### Reading a table of maximum zone-centre phonon frequency without LO shift and minimum direct gap for crystals that contain oxygen

Here we look at 18 crystals that contain oxygen. For each one, the maximum zone-centre phonon frequency without LO shift and minimum direct gap were computed with PBEsol, using VASP, and the results are collected in the table.

| crystal | structure | max. phonon at Γ, no LO shift (cm⁻¹) | minimum direct gap (eV) |
|---|---|---|---|
| BaO | P6_3/mmc | 253 | 2.16 |
| SrPbO2 | Pma2 | 327 | 1.14 |
| KHgO | C2/m | 386 | 1.00 |
| ZrSO | I-4m2 | 501 | 0.69 |
| Sc3InO6 | Cm | 658 | 3.64 |
| TiSnO3 | R-3 | 683 | 1.45 |
| Ba2SrTeO6 | R-3 | 710 | 3.59 |
| LuYAl2O6 | I-42m | 802 | 3.75 |
| NaIO4 | I4_1/a | 812 | 1.85 |
| Ba2YTaO6 | Fm-3m | 824 | 3.37 |
| Zr2SiSnO8 | Pmmm | 841 | 1.62 |
| Li2MgTa2O7 | I4/mmm | 854 | 2.64 |
| AlSbO4 | P3_221 | 923 | 2.67 |
| GeO2 | P1 | 962 | 3.73 |
| CsInMo2O8 | P-3m1 | 964 | 4.16 |
| K2CrO4 | Cmcm | 970 | 3.10 |
| ZrSiGeO6 | P2 | 1073 | 4.68 |
| MgH2SO5 | C2/c | 3099 | 5.63 |

As a rough rule, crystals with a larger minimum direct gap also tend to have a higher maximum zone-centre phonon frequency without LO shift. Sc3InO6 and Zr2SiSnO8 run against this tendency. Sc3InO6 has the larger minimum direct gap of the two (3.64 eV and 1.62 eV), while its maximum zone-centre phonon frequency without LO shift is lower (658 cm⁻¹ and 841 cm⁻¹). Judging by minimum direct gap alone, you might expect the trend to hold for LuYAl2O6 and AlSbO4, since LuYAl2O6 has the larger minimum direct gap (3.75 eV against 2.67 eV). It does not hold here either: the maximum zone-centre phonon frequency without LO shift of LuYAl2O6, 802 cm⁻¹, is lower than the 923 cm⁻¹ found for AlSbO4. The highest maximum zone-centre phonon frequency without LO shift belongs to MgH2SO5 (3099 cm⁻¹), the lowest to BaO (253 cm⁻¹).

It is worth remembering that not all of these crystals may be possible to make. Calculations like these cannot tell us that, and some exist only on paper.